# Calculated density, volume per atom and minimum direct gap of crystals that contain aluminium

For 9 crystals that contain aluminium, the density, volume per atom and minimum direct gap were computed with PBEsol. The program used was VASP. The table summarises the results. We should point out that the mean atomic mass is simply obtained from the formula and was not calculated.

| crystal | structure | density (g/cm³) | volume per atom (Å³) | minimum direct gap (eV) | mean atomic mass (u) |
|---|---|---|---|---|---|
| MgAl2O4 | Cmcm | 3.94 | 8.569 | 5.08 | 20 |
| AlB3P4 | Cm | 2.80 | 13.579 | 0.65 | 23 |
| Sc2Al3Ga2N7 | Cm | 5.07 | 9.544 | 2.43 | 29 |
| Al3InN4 | P6_3mc | 4.52 | 11.572 | 2.62 | 31 |
| Sc2Al3In2N7 | Cm | 5.65 | 10.466 | 2.43 | 36 |
| AlInAsN3 | P2_1 | 5.52 | 12.977 | 1.39 | 43 |
| AlSbN2 | Cm | 4.89 | 15.003 | 1.34 | 44 |
| AlGa3Sb4 | Pmm2 | 5.22 | 28.748 | 0.29 | 90 |
| Al2GaIn3Sb6 | P-4m2 | 5.23 | 31.714 | 0.19 | 100 |

The volume per atom ranges from 8.569 Å³ for MgAl2O4 to 31.714 Å³ for Al2GaIn3Sb6. The table suggests an inverse connection between minimum direct gap and volume per atom. Crystals with a larger minimum direct gap usually show a smaller volume per atom.

Not every crystal fits this picture. For Al3InN4 the minimum direct gap is 2.62 eV, which is larger than the 2.43 eV of Sc2Al3Ga2N7, but for Sc2Al3Ga2N7 the volume per atom is 9.544 Å³, and that of Al3InN4, 11.572 Å³, is larger. Of the crystals in the table, 3 contain antimony. Their mean volume per atom is 25.155 Å³, whereas the remaining crystals have a mean of 11.118 Å³. Not every crystal in this list is known to be makeable. Calculations of this kind cannot decide that, and some of these crystals exist only on paper.